I used VASP 6.6.1 with r2SCAN to calculate the band gap and formation energy for 7 crystals that contain gallium. The table gives the values I obtained.

| crystal | structure | band gap (eV) | formation energy (eV/atom) |
|---|---|---|---|
| Ga7Sb6N | R3m | 0.000 | -0.0536 |
| AlGaNi2Cu2Ru2 | P4mm | 0.000 | -0.1414 |
| GaInSb2 | R-3m | 0.000 | 0.0145 |
| AlGaW2B2 | C2/m | 0.000 | -0.2324 |
| AlGaInAs3 | I4mm | 0.000 | -0.1695 |
| GaIn2As2P5 | R3m | 0.000 | -0.0532 |
| Ga3AsN4 | P3m1 | 0.148 | -0.1693 |

Of all the crystals in the table, GaInSb2 has the highest formation energy (0.0145 eV/atom) and AlGaW2B2 the lowest (-0.2324 eV/atom). I could not find any clear relation between the band gap and the formation energy in this table. Averaged over the 3 crystals that contain aluminium, the formation energy is -0.1811 eV/atom. For the remaining crystals the average is -0.0654 eV/atom.

I should point out that these calculations cannot tell whether every one of these crystals can be made. Some of them exist only on paper.